Calculations with PBE, performed in VASP 6.6.1, provide the gap between filled and empty levels, distance to the site's neighbours and change in volume per atom of the 7 lead-doped crystals that contain chlorine gathered in the following table.

| crystal | crystal structure | defect | gap between filled and empty levels (eV) | mean distance to neighbours (Å) | change in volume (%) |
|---|---|---|---|---|---|
| SrClF | P4/nmm | Pb-doped, cell of 24 atoms | 5.33 | 2.563 | 0.4 |
| Li2BrCl | P4/mmm | Pb-doped, cell of 32 atoms | 0.74 | 3.145 | 15.6 |
| Na6BrCl5 | Cmmm | Pb-doped, cell of 24 atoms | 0.65 | 3.134 | 5.3 |
| K2NaCl3 | P-3m1 | Pb-doped, cell of 24 atoms | 0.54 | 3.132 | 3.4 |
| Ag4Br3Cl | Pm-3m | Pb-doped, cell of 32 atoms | 0.00 | 3.001 | 3.4 |
| Tl2PdCl4 | P4/mmm | Pb-doped, cell of 28 atoms | 0.00 | 3.084 | −3.4 |
| Ag2BrCl | Imma | Pb-doped, cell of 32 atoms | 0.00 | 2.961 | 3.2 |

The largest distance to the site's neighbours in the table belongs to Pb-doped Li2BrCl (3.145 Å), and the smallest to Pb-doped SrClF (2.563 Å). Crystals with a larger change in volume per atom tend to have a larger distance to the site's neighbours as well. Among the departures from this tendency is Pb-doped Ag2BrCl. Its change in volume per atom of 3.2 % exceeds the −3.4 % of Pb-doped Tl2PdCl4, whereas its distance to the site's neighbours (2.961 Å) is smaller than the 3.084 Å found for Pb-doped Tl2PdCl4.